Below, the effective hole mass, minimum direct gap and density of 9 crystals of space group P6_3mc are shown. These values were obtained from PBE calculations in CP2K.

```
crystal  hole mass (mₑ)  minimum direct gap (eV)  density (g/cm³)
ZnS                 0.4                     1.99            3.987
LiCSN               1.7                     4.59            1.263
Al2BN3              0.8                     4.58            3.240
TaInC2              1.3                     1.12            8.465
ScAl2N3             2.1                     3.22            3.278
Al2GaN3             0.8                     3.07            4.152
CdS                 0.3                     1.05            4.583
VInC2               0.4                     0.67            5.529
Al2InN3             0.7                     1.21            4.696
```

A tendency is seen between minimum direct gap and density. Where the minimum direct gap is larger, the density is mostly lower. One exception is TaInC2 compared with CdS: TaInC2 has the larger minimum direct gap of the two (1.12 eV against 1.05 eV), yet its density is higher (8.465 g/cm³ against 4.583 g/cm³). Averaged over the 3 crystals that contain indium, the density is 6.230 g/cm³. Averaged over the others, it is 3.417 g/cm³. The density ranges from 1.263 g/cm³ for LiCSN to 8.465 g/cm³ for TaInC2. Volumes calculated with PBE are usually slightly larger than measured ones. As a result, densities are slightly too low.